For this table we calculated the Poisson's ratio, elastic constant C11 and mean nearest-neighbour distance of 11 crystals that contain palladium, using EAM as implemented in LAMMPS 22 Jul 2025. Keep in mind that the mean atomic mass comes from the chemical formula, not from the calculations.

```
crystal     structure  mean atomic mass (u)  Poisson's ratio  C11 (GPa)  mean nearest-neighbour distance (Å)
FeNi3Pd2         P4mm                    74            0.350      220.6                               2.5516
CoNi2Pd        I4/mmm                    71            0.342      201.6                               2.5751
FePd        CsCl type                    81            0.384      186.7                               2.5752
Fe2Co3Pd3       P-4m2                    76            0.362      212.3                               2.5931
CoNi3Pd4          R3m                    83            0.353      252.0                               2.5997
Fe3Pd3Pt2       P-4m2                   110            0.374      262.6                               2.6324
NiPd        NiAs type                    83            0.365      224.6                               2.6432
FePd        NiAs type                    81            0.367      250.2                               2.6577
FePd3      Cu3Au type                    94            0.364      242.2                               2.7074
Pd3Pt      Cu3Au type                   129            0.384      289.4                               2.7451
Pd2Pt7          P-31m                   175            0.394      380.4                               2.7526
```

Of all entries, FePd (CsCl type) has the lowest elastic constant C11 and Pd2Pt7 the highest, at 186.7 GPa and 380.4 GPa respectively. On the whole, elastic constant C11 and mean atomic mass rise together here: a higher elastic constant C11 usually comes with a higher mean atomic mass.

An example that goes the other way: the elastic constant C11 of FeNi3Pd2 (220.6 GPa) is higher than that of FePd (CsCl type) (186.7 GPa), and still FeNi3Pd2 has a lower mean atomic mass, 74 u compared with 81 u. FePd (NiAs type) likewise does not follow the tendency when set against NiPd. With 250.2 GPa, its elastic constant C11 is higher than the 224.6 GPa of NiPd, while its mean atomic mass is lower, at 81 u compared with 83 u. Grouping the rows helps here: the crystals that contain platinum, 3 in all, have a mean elastic constant C11 of 310.8 GPa, and the others have a mean of 223.8 GPa.